The following table contains calculated values of mean nearest-neighbour distance and in-plane Young's modulus for 10 sheets that contain aluminium. The calculations were carried out in SevenNet with SevenNet-l3i5.

| crystal | mean nearest-neighbour distance (Å) | in-plane Young's modulus (N/m) |
|---|---|---|
| AlB3N4 | 1.50 | 178 |
| AlB2N3 | 1.52 | 155 |
| AlBN2 | 1.53 | 142 |
| Al2BN3 | 1.58 | 151 |
| Al3BN4 | 1.62 | 127 |
| AlN | 1.82 | 114 |
| BeAl2S4 | 2.25 | 95 |
| ZnAl2S4 | 2.27 | 97 |
| MgAl2S4 | 2.27 | 98 |
| CaAl2S4 | 2.31 | 89 |

The in-plane Young's modulus ranges from 89 N/m for CaAl2S4 to 178 N/m for AlB3N4. As a rule, crystals with a larger mean nearest-neighbour distance are seen to have a lower in-plane Young's modulus, although there are exceptions.

Not all crystals follow the trend, as MgAl2S4 and BeAl2S4 show. The mean nearest-neighbour distance is larger for MgAl2S4 (2.27 Å versus 2.25 Å), but the in-plane Young's modulus of MgAl2S4, 98 N/m, is higher than that of BeAl2S4, 95 N/m. For the 5 crystals that contain boron, the in-plane Young's modulus averages 151 N/m. The remaining crystals average 99 N/m.